Effective electron mass and band gap of crystals that contain potassium

Listed below are 14 crystals that contain potassium. Their effective electron mass and band gap were calculated in VASP with r2SCAN. Mean atomic mass comes from the formula alone.

```
crystal         structure  mean atomic mass (u)  electron mass (mₑ)  band gap (eV)
KI              CsCl type                 83.00                0.31            4.0
K2SnBr6             Fm-3m                 75.15                0.34            1.6
K2Te         antifluorite                 68.60                0.32            2.6
Cs2K3CuTeO2         P-4m2                 67.36                0.56            1.1
K2CuSb               Cmcm                 65.88                0.43            1.3
K2AuSbCl6           Fm-3m                 60.96                0.27            0.3
KLaSn2O6            I-42m                 51.14                0.33            2.4
KLaZrSnO6         P-42_1m                 48.39                0.44            3.6
KAlSnO4              P31c                 35.54                0.48            3.3
KScTi2O6            Fm-3m                 27.58                0.63            1.5
KScF4               I-4m2                 26.67                2.83            6.5
K2PO3F               Pnma                 25.17                0.53            5.4
K2CO3                C2/c                 23.03                0.59            4.6
KBe2BCl2O3            R32                 20.76                0.49            6.4
```

Effective electron mass ranges from 0.27 mₑ for K2AuSbCl6 to 2.83 mₑ for KScF4. Where mean atomic mass is higher, effective electron mass is mostly smaller. Against the trend, K2SnBr6 has a higher mean atomic mass than K2AuSbCl6, 75.15 u against 60.96 u, while its effective electron mass of 0.34 mₑ is larger than the 0.27 mₑ of K2AuSbCl6.